Below are the density, Fermi velocity, mean nearest-neighbour distance and formation energy of 6 crystals that contain silicon, all calculated with PBE using GPAW.

| crystal | structure | density (g/cm³) | mean Fermi velocity (×10⁵ m/s) | mean nearest-neighbour distance (Å) | formation energy (eV/atom) |
|---|---|---|---|---|---|
| CaSiGe | R3m | 3.307 | 4.273 | 2.6990 | -0.41 |
| FeSi | P6_3/mmc | 4.418 | 2.780 | 2.2826 | 0.25 |
| ZnSiBiP | R3m | 5.509 | 5.043 | 2.4552 | 0.22 |
| TaVSi2 | P-6m2 | 6.007 | 2.772 | 2.4525 | 0.29 |
| Fe3Si | Cu3Au type | 7.060 | 2.426 | 2.5337 | -0.25 |
| TaVSi2 | R-3m | 7.530 | 3.455 | 2.4840 | -0.02 |

At the top of the mean nearest-neighbour distance range is CaSiGe with 2.6990 Å, and at the bottom is FeSi with 2.2826 Å. Crystals with a higher formation energy mostly have a smaller mean nearest-neighbour distance. The tendency does not hold for TaVSi2 (P-6m2) and FeSi. With 0.29 eV/atom against 0.25 eV/atom, TaVSi2 (P-6m2) has the higher formation energy, but its mean nearest-neighbour distance, 2.4525 Å, is larger than that of FeSi, 2.2826 Å.